Below are minimum direct gap and density of 7 crystals that contain hydrogen. None of the values is measured. They were computed in Quantum ESPRESSO 7.5 with vdW-DF3-opt2. Mean atomic mass comes from the chemical formula, not from the calculations.

| crystal | minimum direct gap (eV) | mean atomic mass (u) | density (g/cm³) |
|---|---|---|---|
| H4CN2O (P2_12_12) | 5.25 | 7.5 | 1.51 |
| HgH6C2 (P2_1/c) | 4.13 | 25.6 | 3.97 |
| CdH6C2 (P2_1/c) | 3.77 | 15.8 | 2.55 |
| MgH6C2 (P2_1/c) | 3.49 | 6.0 | 1.19 |
| H4C5 (P2_1/c) | 3.03 | 7.1 | 1.30 |
| H4C9N2O (C2/m) | 1.41 | 9.8 | 1.73 |
| PH13C16O2 (P-1) | 1.16 | 8.4 | 1.51 |

The density and the mean atomic mass tend to rise together. Crystals with a higher density mostly have a higher mean atomic mass. HgH6C2 has the highest density in the table: 3.97 g/cm³. MgH6C2 has the lowest: 1.19 g/cm³.